## Density of states near the Fermi level and maximum atomic spin moment for cobalt-doped crystals

Each row is one of 10 cobalt-doped crystals. The columns hold density of states near the Fermi level and maximum atomic spin moment. The values come from r2SCAN+rVV10 calculations run in the unnamed plane-wave code.

```
crystal     crystal structure                      defect  DOS within 0.4 eV of the Fermi level (states/eV per atom)  max. spin moment of an atom (μB)
NbN                 NiAs type  Co-doped, cell of 48 atoms                                                      0.210                             2.223
MnAl2FeRh4             P4/mmm  Co-doped, cell of 32 atoms                                                      0.232                             3.898
CuAu                   P4/mmm  Co-doped, cell of 32 atoms                                                      0.302                             2.124
AlNi                CsCl type  Co-doped, cell of 32 atoms                                                      0.460                             2.051
Au                        fcc  Co-doped, cell of 27 atoms                                                      0.474                             2.137
ZrNi2Si2               I4/mmm  Co-doped, cell of 25 atoms                                                      0.524                             1.119
MnNi                CsCl type  Co-doped, cell of 32 atoms                                                      0.533                             3.819
Fe3Ge                   Fm-3m  Co-doped, cell of 32 atoms                                                      0.722                             2.735
GaFe3                   Fm-3m  Co-doped, cell of 32 atoms                                                      0.742                             2.720
Fe                        hcp  Co-doped, cell of 36 atoms                                                      0.955                             2.845
```

The maximum atomic spin moment ranges from 1.119 μB for Co-doped ZrNi2Si2 to 3.898 μB for Co-doped MnAl2FeRh4. Knowing the density of states near the Fermi level of a crystal here says little about its maximum atomic spin moment.

The mean maximum atomic spin moment is 3.050 μB for the 4 crystals that contain iron. For the remaining crystals it is 2.245 μB. Co-doped ZrNi2Si2 and Co-doped MnNi share almost the same density of states near the Fermi level: 0.524 states/eV per atom against 0.533 states/eV per atom. Their maximum atomic spin moment differs clearly: 1.119 μB against 3.819 μB.